Here are density, Fermi velocity and mean nearest-neighbour distance for 7 elemental crystals. Every value was calculated with r2SCAN+SOC, using VASP.

| crystal | structure | density (g/cm³) | mean Fermi velocity (×10⁵ m/s) | mean nearest-neighbour distance (Å) |
|---|---|---|---|---|
| Zr | hcp | 6.4 | 3.4 | 3.1896 |
| Sb | bcc | 7.5 | 14.5 | 3.2690 |
| Cu | fcc | 9.2 | 11.5 | 2.5323 |
| Lu | hcp | 10.0 | 2.9 | 3.3987 |
| Pd | fcc | 11.8 | 2.9 | 2.7655 |
| Au | fcc | 18.8 | 13.6 | 2.9110 |
| W | bcc | 19.4 | 8.4 | 2.7339 |

For these crystals, knowing the Fermi velocity tells you little about the mean nearest-neighbour distance.